Each row is one of 11 crystals of three elements, and the columns give its Young's modulus and density as calculated with PET-MAD-S 1.6+D3(BJ) using UPET.

```
crystal                    Young's modulus (GPa)  density (g/cm³)
TaNbBi2 (Imm2)                             172.6           12.761
MgZnF4 (I4_1md)                            132.1            4.139
PbTiO3 (P4mm)                              123.0            8.005
GaIn2Se3 (P1)                               42.9            5.387
Mo3Se2S4 (Cm)                               82.0            5.645
WAsBr (P6_3mc)                              58.2            9.003
BaTiO3 (cubic perovskite)                  287.2            6.139
Ag4I3Cl (Pm-3m)                             33.1            6.590
Cd4Te3Se (P-43m)                            35.0            5.736
GeSn2N4 (P2_1/m)                           111.1            5.739
GaInSb2 (Cc)                                62.3            5.661
```

There is no clear tendency between Young's modulus and density among these crystals. The 3 crystals that contain selenium have a mean Young's modulus of 53.3 GPa, the others one of 122.5 GPa. The Young's modulus ranges from 33.1 GPa for Ag4I3Cl up to 287.2 GPa for BaTiO3.